### Calculated effective hole mass, effective electron mass and mean nearest-neighbour distance for crystals that contain zinc

The workflow computed effective hole mass, effective electron mass and mean nearest-neighbour distance for 15 crystals that contain zinc. It used PBE+D3 as the method and SIESTA as the program. The results are collected in the following table.

```
crystal          structure  hole mass (mₑ)  electron mass (mₑ)  mean nearest-neighbour distance (Å)
MgZn3Te4             P-43m             0.2                 0.1                                2.690
CsLiZnF4            P4/mmm             1.6                 0.5                                2.184
MgZnCd2S4           P222_1             0.4                 0.2                                2.428
Mg2ZnCd3O6              Cm             0.5                 0.2                                2.044
Mg3ZnTe4             P-43m             0.4                 0.2                                2.732
MgZnO2                R-3m             1.1                 0.3                                2.124
ZnS            zinc blende             0.4                 0.2                                2.325
MgZnTe2              P-4m2             0.3                 0.1                                2.711
Zn2GaAgO4             P2/m             0.7                 0.3                                2.028
LiZnP         half-Heusler             0.2                 0.3                                2.461
Mg3Zn4O7               R3m             0.9                 0.2                                1.990
ZnGeP2              Pna2_1             0.2                 0.4                                2.355
MgZn2CdSi2O8          C2/m             1.1                 0.3                                1.818
Zn6TeSeS4               R3             0.4                 0.2                                2.382
MgZnSn2O6               R3             2.2                 0.2                                2.065
```

As a rule, the effective hole mass is smaller in crystals whose mean nearest-neighbour distance is larger. Compare Mg3ZnTe4 with ZnGeP2. The mean nearest-neighbour distance is 2.732 Å for Mg3ZnTe4 and 2.355 Å for ZnGeP2, so it is larger for Mg3ZnTe4. The effective hole mass is 0.4 mₑ for Mg3ZnTe4 and 0.2 mₑ for ZnGeP2, which is larger for Mg3ZnTe4. The comparison of CsLiZnF4 with Zn2GaAgO4 gives another exception. CsLiZnF4 reaches the larger mean nearest-neighbour distance of the two, with 2.184 Å for CsLiZnF4 and 2.028 Å for Zn2GaAgO4. For effective hole mass, the value of CsLiZnF4 is larger, with 1.6 mₑ for CsLiZnF4 and 0.7 mₑ for Zn2GaAgO4. Mg2ZnCd3O6 and MgZnSn2O6 have nearly the same mean nearest-neighbour distance, 2.044 Å and 2.065 Å. Their effective hole mass differs clearly, with 0.5 mₑ for Mg2ZnCd3O6 and 2.2 mₑ for MgZnSn2O6.